None of the values in this table are measured. The work function, mean nearest-neighbour distance and density of states near the Fermi level of these 8 films that contain lutetium come from PBEsol calculations carried out in the unnamed code.

```
crystal                crystal structure                     film  work function (eV)  mean nearest-neighbour distance (Å)  DOS within 0.2 eV of the Fermi level (states/eV per atom)
La2Lu3(0001)                           –  13 Å, La at the surface               3.227                                 3.38                                                       1.80
CaLa2Lu3(11-20)                        –  11 Å, Ca at the surface               2.842                                 3.34                                                       1.52
LaLuSe2(110)                           –   8 Å, Lu at the surface               3.391                                 2.84                                                       0.66
La3Lu2Pt10Si5Ge5(010)                  –  11 Å, Lu at the surface               4.494                                 2.56                                                       0.50
LuNi4P2(001)                    P4_2/mnm                    5.3 Å               4.305                                 2.28                                                       0.96
Ba2LuCu3O6(101)                   P4/mmm                   10.9 Å               3.485                                 2.02                                                       0.37
Lu2Hf3B10(11-20)                       –   8 Å, Lu at the surface               3.305                                 1.98                                                       0.34
LuC2(100)                         I4/mmm                    7.0 Å               3.612                                 1.66                                                       0.26
```

If we sort the table by mean nearest-neighbour distance, La2Lu3(0001) comes out on top with 3.38 Å and LuC2(100) at the bottom with 1.66 Å. On the whole, density of states near the Fermi level and mean nearest-neighbour distance move in the same direction here. Crystals with a higher density of states near the Fermi level mostly show a larger mean nearest-neighbour distance. A counterexample is LuNi4P2(001), which has a higher density of states near the Fermi level than LaLuSe2(110) (0.96 states/eV per atom against 0.66 states/eV per atom) and still a mean nearest-neighbour distance that is smaller (2.28 Å against 2.84 Å).